Calculated here with r2SCAN in VASP: Poisson's ratio, longitudinal speed of sound and shear modulus of 6 crystals of space group Cmmm that contain molybdenum, one row per crystal. For reference, the mean atomic mass is read off the formula rather than calculated.

| crystal | mean atomic mass (u) | Poisson's ratio | longitudinal speed of sound (km/s) | shear modulus (GPa) |
|---|---|---|---|---|
| WMo | 139.9 | 0.294 | 5.8 | 141.8 |
| TaMo | 138.4 | 0.349 | 5.0 | 79.3 |
| AlMo | 61.5 | 0.297 | 6.8 | 89.7 |
| VMo | 73.4 | 0.362 | 6.3 | 71.4 |
| NbMo | 94.4 | 0.357 | 5.8 | 71.0 |
| NbAl6Mo | 43.8 | 0.214 | 7.7 | 101.8 |

Range of shear modulus: from 71.0 GPa for NbMo up to 141.8 GPa for WMo. On the whole, shear modulus and Poisson's ratio move in opposite directions. Where the shear modulus is higher, the Poisson's ratio is mostly lower. Not every pair follows the tendency. The shear modulus of WMo is higher than that of NbAl6Mo (141.8 GPa versus 101.8 GPa), while its Poisson's ratio of 0.294 is higher than the 0.214 of NbAl6Mo. Down one group of the periodic table: VMo 71.4 GPa, NbMo 71.0 GPa, TaMo 79.3 GPa. The shear modulus neither rises nor falls all the way.